## Calculated electronic permittivity and mean nearest-neighbour distance of crystals of space group P3m1

For this report, the electronic permittivity and mean nearest-neighbour distance of 6 crystals of space group P3m1 were calculated with r2SCAN using the unnamed code, and the results are collected in the following table.

| crystal | electronic relative permittivity | mean nearest-neighbour distance (Å) |
|---|---|---|
| Li2BrCl | 2.534 | 2.4052 |
| Al2BN3 | 4.483 | 1.7181 |
| Mg2TeS | 4.486 | 2.5402 |
| CdS | 5.481 | 2.5450 |
| Si7SnC8 | 6.948 | 1.8946 |
| GaAlP2 | 8.315 | 2.3645 |

The two ends of the range of mean nearest-neighbour distance are CdS, with the largest mean nearest-neighbour distance of 2.5450 Å, and Al2BN3, with the smallest mean nearest-neighbour distance of 1.7181 Å. Knowing the mean nearest-neighbour distance of a crystal in this table does not give a clear indication of its electronic permittivity.